## Crystals that contain cobalt: calculated maximum atomic spin moments

The table lists the maximum atomic spin moments of 9 crystals that contain cobalt, which we calculate with SCAN in VASP. The crystal structures come from an earlier relaxation with r2SCAN. The column of mean atomic masses needs no calculation, since the formula fixes it.

```
crystal	structure	mean atomic mass (u)	max. spin moment of an atom (μB)
CoPt	P4/mmm	127.0	2.2
CoPt2RuSi4	Pm	82.8	0.3
Fe12CoNiPt2	I4/mmm	73.6	3.0
YCo3	R-3m	66.4	1.8
CoGe	P2_13	65.8	1.1
Co6Ni2SiGe3	Pm	59.7	1.3
CsCoCl3	P6_3/mmc	59.6	2.6
Co3NiSi2	Pm	48.6	1.1
CoS2	Pa-3	41.0	1.1
```

The maximum atomic spin moment does not follow the mean atomic mass in any clear way in this set.